Electron mean free path at 300 K and volume per atom of crystals that contain rhenium

For each of 7 crystals that contain rhenium the table gives electron mean free path at 300 K and volume per atom from PBEsol calculations run in the unnamed plane-wave code.

| crystal | electron mean free path at 300 K (nm) | volume per atom (Å³) |
|---|---|---|
| ReW3 (P4_2/mmc) | 2.58 | 15.6 |
| NbRe (Cmme) | 3.26 | 15.9 |
| TaRe (P4/nmm) | 6.85 | 16.0 |
| TaReMoP3 (P-6) | 7.49 | 14.4 |
| VRe (CsCl type) | 11.56 | 13.6 |
| TiTaRe2 (P4mm) | 12.74 | 15.4 |
| ReO3 (P6_322) | 17.03 | 11.3 |

Sorting by electron mean free path at 300 K roughly reverses the order by volume per atom, with smaller volumes per atom mostly among crystals of longer electron mean free path at 300 K. Not every pair fits. Although the electron mean free path at 300 K of TaRe is longer than that of ReW3 (6.85 nm, 2.58 nm), its volume per atom, 16.0 Å³, is larger than the 15.6 Å³ of ReW3. The largest volume per atom belongs to TaRe, at 16.0 Å³, and the smallest volume per atom to ReO3, at 11.3 Å³.